# Ionisation energy, band gap and electron affinity computed for single layers that contain sulfur

What follows is a table of ionisation energy, band gap and electron affinity for 6 single layers that contain sulfur, computed with r2SCAN in VASP 6.6.1. For the crystal structures, a relaxation with another method, PBEsol, was done first.

| crystal | ionisation energy (eV) | band gap (eV) | electron affinity (eV) |
|---|---|---|---|
| PdPtSe2S2 | 5.49 | 1.4 | 4.1 |
| Hf2Se3S | 5.91 | 0.9 | 5.0 |
| VSeS | 5.96 | 0.5 | 5.5 |
| Pt2Se3S | 6.11 | 1.7 | 4.4 |
| Zr3Se2S4 | 6.18 | 0.9 | 5.2 |
| CrSBr | 6.40 | 1.1 | 5.3 |

Pt2Se3S has the largest band gap in the table, at 1.7 eV. The smallest band gap belongs to VSeS, at 0.5 eV. As a rough guide, the crystals whose electron affinity is larger are mostly the ones whose band gap is smaller. An example that does not fit is CrSBr, whose electron affinity of 5.3 eV is larger than the 5.0 eV of Hf2Se3S, while its band gap, at 1.1 eV, is larger than the 0.9 eV of Hf2Se3S.